## Data on crystals of space group R-3m: mean nearest-neighbour distance, effective hole mass and minimum direct gap

The mean nearest-neighbour distance, effective hole mass and minimum direct gap of the 12 crystals of space group R-3m in the following table are calculated values, obtained with PBEsol as implemented in the unnamed code.

| crystal | mean nearest-neighbour distance (Å) | hole mass (mₑ) | minimum direct gap (eV) |
|---|---|---|---|
| Pb8Te4SeS3 | 3.0429 | 0.105 | 0.40 |
| Na4HgAs2 | 2.7708 | 0.584 | 0.70 |
| Cu3AgO2 | 1.8858 | 0.469 | 0.81 |
| Na4HgSb2 | 2.9600 | 0.499 | 0.85 |
| Cs2Ge2O3 | 2.2443 | 0.241 | 0.96 |
| LuSiO | 2.2533 | 0.543 | 1.04 |
| AgAu3O2 | 2.0659 | 0.294 | 1.08 |
| HfSn3O8 | 2.1806 | 1.703 | 1.91 |
| Zr4TiO10 | 2.1368 | 0.854 | 2.15 |
| MgZn3C4N8 | 1.4656 | 0.669 | 2.53 |
| Zr3HfO8 | 2.1874 | 0.706 | 3.70 |
| Zr4HfO10 | 2.1883 | 0.708 | 3.71 |

Of all the crystals in the table, HfSn3O8 shows the largest effective hole mass (1.703 mₑ) and Pb8Te4SeS3 the smallest (0.105 mₑ). There is a general tendency for the effective hole mass to be larger in crystals whose minimum direct gap is larger. This is not without exceptions. AgAu3O2, whose minimum direct gap of 1.08 eV is larger than that of Na4HgAs2 (0.70 eV), has an effective hole mass of 0.294 mₑ, which is smaller than the 0.584 mₑ of Na4HgAs2.